# Calculated substitution energy, change in volume per atom and distance to the site's neighbours of scandium-doped crystals

The table lists the substitution energy, change in volume per atom and distance to the site's neighbours of 6 scandium-doped crystals, as calculated at the r2SCAN level with the unnamed code.

```
crystal,crystal structure,defect,substitution energy (eV),change in volume (%),mean distance to neighbours (Å)
Mg2InAgTe4,I-42m,"Sc-doped, cell of 40 atoms",-1.714,0.0,2.79
ZnS,P6_3mc,"Sc-doped, cell of 32 atoms",-0.495,2.0,2.48
LiTaO3,R3c,"Sc-doped, cell of 40 atoms",0.054,2.5,2.14
YB4,P4/mbm,"Sc-doped, cell of 40 atoms",0.731,-0.9,2.80
WSi2,I4/mmm,"Sc-doped, cell of 27 atoms",0.800,1.8,2.67
TiB,Pnma,"Sc-doped, cell of 32 atoms",1.134,1.4,2.44
```

Among the crystals listed, the substitution energy is highest for Sc-doped TiB, at 1.134 eV, and lowest for Sc-doped Mg2InAgTe4, at -1.714 eV. No systematic dependence of the substitution energy on the distance to the site's neighbours can be discerned from these data.

All defects are neutral. Their energies are given for atoms exchanged with the pure elements.